## Overview of the calculated shear modulus, mean nearest-neighbour distance and bulk modulus of crystals of space group Cc that contain oxygen

Listed below are the shear modulus, mean nearest-neighbour distance and bulk modulus of 9 crystals of space group Cc that contain oxygen, as calculated with SevenNet-l3i5 in SevenNet.

| crystal | shear modulus (GPa) | mean nearest-neighbour distance (Å) | bulk modulus (GPa) |
|---|---|---|---|
| GeCO4 | 34 | 1.4557 | 44.6 |
| GeCN2O | 90 | 1.5122 | 107.3 |
| AlGaPbO4 | 33 | 1.8646 | 60.0 |
| LaScBe2O5 | 52 | 1.7451 | 93.4 |
| HfTiN2O | 84 | 1.9673 | 206.8 |
| Mg2SiSnO6 | 46 | 1.8473 | 70.1 |
| HfWO5 | 53 | 1.9015 | 97.2 |
| SiCO4 | 47 | 1.4210 | 44.8 |
| NbSbO5 | 67 | 1.9363 | 113.5 |

- Values of the mean nearest-neighbour distance range from 1.4210 Å for SiCO4 to 1.9673 Å for HfTiN2O.
- In most cases, the mean nearest-neighbour distance is larger where the bulk modulus is higher.
- One deviation is seen for GeCN2O compared with AlGaPbO4: the bulk modulus is higher for GeCN2O (107.3 GPa) than for AlGaPbO4 (60.0 GPa), whereas the mean nearest-neighbour distance of GeCN2O (1.5122 Å) is smaller than that of AlGaPbO4 (1.8646 Å).